### Sheets that contain vanadium: calculated work function, mean nearest-neighbour distance and density of states near the Fermi level

This table lists 18 sheets that contain vanadium together with their work function, mean nearest-neighbour distance and density of states near the Fermi level, each computed with PBEsol as implemented in VASP.

\begin{tabular}{lrrr}
\hline
crystal & work function (eV) & mean nearest-neighbour distance (Å) & DOS within 0.2 eV of the Fermi level (states/eV per atom) \\
\hline
V2GeO2 & 5.395 & 1.91 & 0.88 \\
VO2 & 7.742 & 1.93 & 0.56 \\
VMoS4 & 5.967 & 2.34 & 0.53 \\
TiVS4 & 5.579 & 2.35 & 0.54 \\
VGeSe2S2 & 5.514 & 2.39 & 0.35 \\
V2SnS6 & 5.751 & 2.39 & 0.71 \\
ZrVS4 & 5.750 & 2.40 & 0.54 \\
NbVSe2S2 & 5.172 & 2.42 & 0.62 \\
Hf3VS8 & 5.839 & 2.44 & 0.34 \\
Zr3VS8 & 5.825 & 2.45 & 0.36 \\
Hf2V2Se5S3 & 5.392 & 2.47 & 0.34 \\
VMoSe4 & 5.421 & 2.47 & 0.64 \\
V2PTe2 & 4.528 & 2.48 & 0.60 \\
VSbSe4 & 5.254 & 2.52 & 0.51 \\
VMoTe4 & 4.944 & 2.66 & 0.67 \\
TiVTe4 & 4.773 & 2.70 & 0.60 \\
NbVTe4 & 5.060 & 2.72 & 0.59 \\
HfVTe4 & 4.829 & 2.75 & 0.53 \\
\hline
\end{tabular}

The mean nearest-neighbour distance and the work function broadly move in opposite directions: where the former is larger, the latter is usually smaller. One exception is Hf3VS8 relative to V2GeO2. The mean nearest-neighbour distance is 2.44 Å for Hf3VS8 and 1.91 Å for V2GeO2, but the work function of Hf3VS8, 5.839 eV, is larger than the 5.395 eV of V2GeO2. Across the table, the mean nearest-neighbour distance spans from 1.91 Å in V2GeO2 up to 2.75 Å in HfVTe4.